## Table: surface energy, mean nearest-neighbour distance and electron affinity of films with (001) faces that contain arsenic

Below are 7 films with (001) faces that contain arsenic. For each one, the table gives surface energy, mean nearest-neighbour distance and electron affinity. The values come from PBEsol calculations in the unnamed plane-wave code.

\begin{tabular}{lrrrrr}
\hline
crystal & crystal structure & film & surface energy (J/m²) & mean nearest-neighbour distance (Å) & electron affinity (eV) \\
\hline
Zn2CuAs2O8(001) & P-1 & 12.6 Å & 0.29 & 1.75 & 6.42 \\
NaMgAs(001) & P4/nmm & 14.2 Å & 0.29 & 2.82 & 1.97 \\
Cd2As3I(001) & C2/c & 11.7 Å & 0.58 & 2.60 & 4.79 \\
CuPbAsO4(001) & P-1 & 15.0 Å & 0.68 & 1.83 & 4.82 \\
RhAsTe(001) & P2\_13 & 6.2 Å & 0.98 & 2.45 & 4.55 \\
LaAs2(001) & P2\_1/c & 20.3 Å & 1.03 & 2.66 & 3.47 \\
PtSbAs(001) & P2\_13 & 12.4 Å & 1.06 & 2.51 & 4.74 \\
\hline
\end{tabular}

The largest electron affinity in the table belongs to Zn2CuAs2O8(001). The smallest belongs to NaMgAs(001). Crystals with a larger mean nearest-neighbour distance mostly have a smaller electron affinity. Cd2As3I(001) and RhAsTe(001) are one exception. The mean nearest-neighbour distance of Cd2As3I(001) is larger (2.60 Å against 2.45 Å). But its electron affinity is larger (4.79 eV against 4.55 eV).